The table below covers 12 films that contain magnesium and gives the electron affinity and ionisation energy of each. PBE calculations in GPAW 26.7.0 supply every value. Before these calculations, we relax all crystal structures with PBEsol.

| crystal | crystal structure | film | electron affinity (eV) | ionisation energy (eV) |
|---|---|---|---|---|
| MgZnS2(11-20) | R3m | 3.9 Å | 3.2 | 6.39 |
| MgCdSe2(110) | I-42d | 8.5 Å | 4.0 | 6.07 |
| MgZnSe2(11-20) | P3m1 | 8.2 Å | 3.6 | 6.03 |
| MgCd3Se2S2(010) | Cm | 4.2 Å | 3.5 | 6.02 |
| MgZn3O4(11-20) | P3m1 | 4.9 Å | 3.9 | 5.85 |
| MgHg2SeS2(11-20) | P3m1 | 6.3 Å | 4.2 | 5.60 |
| MgSiN2(110) | – | 10 Å, Mg at the surface | 2.6 | 5.31 |
| MgCdS2(110) | P4/mmm | 8.0 Å | 4.6 | 4.69 |
| Mg2ZnSnO4(110) | – | 8 Å, Sn at the surface | 2.6 | 4.48 |
| Mg5Si5Bi2As8(11-20) | – | 10 Å, Bi at the surface | 4.1 | 4.32 |
| K2MgH2F2(001) | I4/mmm | 19.9 Å | 0.8 | 4.28 |
| Mg2ZnO3(10-10) | P-3m1 | 10.4 Å | 4.0 | 4.04 |

Knowing the electron affinity of a crystal here tells little about its ionisation energy. At 6.39 eV, the ionisation energy of MgZnS2(11-20) is the highest in the table. Mg2ZnO3(10-10) sits at the other end with 4.04 eV. For the 4 crystals that contain selenium, the ionisation energy averages 5.93 eV, compared with 4.92 eV for the rest.